Calculations with PBEsol in ABINIT 10.8.3 supplied the density, effective electron mass and shear modulus shown here for 6 crystals that contain fluorine.

| crystal | density (g/cm³) | electron mass (mₑ) | shear modulus (GPa) |
|---|---|---|---|
| AlF3 (ReO3 type) | 3.0 | 0.556 | 80.32 |
| YF3 (ReO3 type) | 3.0 | 0.657 | 30.13 |
| InF3 (ReO3 type) | 4.0 | 0.405 | 35.14 |
| RbSnF3 (cubic perovskite) | 4.2 | 0.364 | 15.28 |
| BiF3 (ReO3 type) | 4.8 | 0.432 | 23.80 |
| CaPbF4 (R-3m) | 5.9 | 0.579 | 28.04 |

Values of shear modulus range from 15.28 GPa for RbSnF3 up to 80.32 GPa for AlF3. Crystals with a higher shear modulus mostly have a lower density, though there are exceptions. Consider CaPbF4 and RbSnF3. Although the shear modulus of CaPbF4 is higher (28.04 GPa against 15.28 GPa), its density is higher: 5.9 g/cm³ against 4.2 g/cm³.